## Band gap and mean nearest-neighbour distance computed for a set of crystals that contain carbon

The values of band gap and mean nearest-neighbour distance shown here for 9 crystals that contain carbon were obtained from calculations with PBEsol+D3, run in GPAW.

```
crystal,band gap (eV),mean nearest-neighbour distance (Å)
SiC3 (P-4m2),1.1,1.68
GeC3 (P-4m2),1.2,1.71
SiC (P6_3mc),2.1,1.88
GeC (zinc blende),1.5,1.98
SiC (rock salt),0.0,2.02
Si3Ge2SnC2 (P3m1),0.0,2.07
Si2GeC (Pmm2),0.0,2.07
SnC (zinc blende),0.9,2.17
GeSn2C (Pmm2),0.0,2.23
```

On the whole, band gap and mean nearest-neighbour distance move in opposite directions here: where the band gap is larger, the mean nearest-neighbour distance is mostly smaller. A departure from this pattern is seen for SnC and SiC (rock salt). Their band gaps are 0.9 eV and 0.0 eV, so SnC has the larger band gap, but the mean nearest-neighbour distances are 2.17 Å and 2.02 Å, so the mean nearest-neighbour distance of SnC is larger. Averaged over the 3 crystals that contain tin, the band gap is 0.3 eV, while the remaining crystals average 1.0 eV.